Density of states near the Fermi level, bulk modulus, maximum zone-centre phonon frequency without LO shift and elastic constant C13 of crystals of three elements

Below are 8 crystals of three elements with their density of states near the Fermi level, bulk modulus, maximum zone-centre phonon frequency without LO shift and elastic constant C13. I computed every value in the unnamed code at the PBE+D3(BJ) level.

```json
[
  {"crystal": "Ti2SeS3 (P3m1)", "DOS within 0.2 eV of the Fermi level (states/eV per atom)": 0.22, "bulk modulus (GPa)": 43.5, "max. phonon at Γ, no LO shift (cm⁻¹)": 391.7, "C13 (GPa)": 13},
  {"crystal": "NbSnS4 (P-3m1)", "DOS within 0.2 eV of the Fermi level (states/eV per atom)": 0.37, "bulk modulus (GPa)": 43.3, "max. phonon at Γ, no LO shift (cm⁻¹)": 376.2, "C13 (GPa)": 13},
  {"crystal": "Ge3Se2S4 (P-3m1)", "DOS within 0.2 eV of the Fermi level (states/eV per atom)": 0.14, "bulk modulus (GPa)": 40.3, "max. phonon at Γ, no LO shift (cm⁻¹)": 388.4, "C13 (GPa)": 14},
  {"crystal": "TiNbS4 (P-6m2)", "DOS within 0.2 eV of the Fermi level (states/eV per atom)": 0.53, "bulk modulus (GPa)": 54.5, "max. phonon at Γ, no LO shift (cm⁻¹)": 394.8, "C13 (GPa)": 14},
  {"crystal": "PtSnTe4 (P3m1)", "DOS within 0.2 eV of the Fermi level (states/eV per atom)": 0.44, "bulk modulus (GPa)": 49.5, "max. phonon at Γ, no LO shift (cm⁻¹)": 174.4, "C13 (GPa)": 29},
  {"crystal": "PtPbS4 (P-3m1)", "DOS within 0.2 eV of the Fermi level (states/eV per atom)": 0.17, "bulk modulus (GPa)": 48.6, "max. phonon at Γ, no LO shift (cm⁻¹)": 308.7, "C13 (GPa)": 31},
  {"crystal": "Ni2TeSe (P4mm)", "DOS within 0.2 eV of the Fermi level (states/eV per atom)": 0.91, "bulk modulus (GPa)": 55.2, "max. phonon at Γ, no LO shift (cm⁻¹)": 256.9, "C13 (GPa)": 31},
  {"crystal": "ReTeS (P6_3mc)", "DOS within 0.2 eV of the Fermi level (states/eV per atom)": 0.78, "bulk modulus (GPa)": 58.2, "max. phonon at Γ, no LO shift (cm⁻¹)": 376.0, "C13 (GPa)": 34}
]
```

On the whole, a higher elastic constant C13 goes with a higher bulk modulus in this table. Ge3Se2S4 has a higher elastic constant C13 than Ti2SeS3 (14 GPa against 13 GPa), yet its bulk modulus is lower (40.3 GPa against 43.5 GPa). Averaged over the 3 crystals that contain tellurium, the elastic constant C13 is 31 GPa. For the rest it is 17 GPa.